This table gives the maximum shift of a host atom and outward shift of the neighbours of 8 carbon vacancies in crystals that contain carbon. All values were calculated with PET-MAD-S 1.6 using UPET.

| crystal | crystal structure | defect | max. shift of a host atom (Å) | mean outward shift of neighbours (Å) |
|---|---|---|---|---|
| Ta3Nb3C2N4 | Cm | C vacancy (next to 2 Nb and 4 Ta), cell of 35 atoms | 0.05 | 0.008 |
| WMoC | P2_12_12 | C vacancy (next to 4 Mo and 2 W), cell of 23 atoms | 0.05 | -0.040 |
| HfTa4C5 | R-3m | C vacancy (site 1 of 3), cell of 39 atoms | 0.05 | 0.044 |
| Zr2CS | P6_3/mmc | C vacancy, cell of 31 atoms | 0.08 | 0.079 |
| TiTaC | P3m1 | C vacancy, cell of 26 atoms | 0.09 | 0.050 |
| Zr3Ti2C5 | C2/m | C vacancy (site 1 of 3), cell of 29 atoms | 0.21 | 0.137 |
| Si5C | Imm2 | C vacancy, cell of 29 atoms | 0.42 | -0.100 |
| Si5C3 | P3m1 | C vacancy (site 2 of 3), cell of 31 atoms | 1.17 | -0.268 |

Of the crystals in the table, the C vacancy in Zr3Ti2C5 has the largest outward shift of the neighbours (0.137 Å) and the C vacancy in Si5C3 the smallest (-0.268 Å). Within this set, the outward shift of the neighbours and the maximum shift of a host atom vary without any evident connection.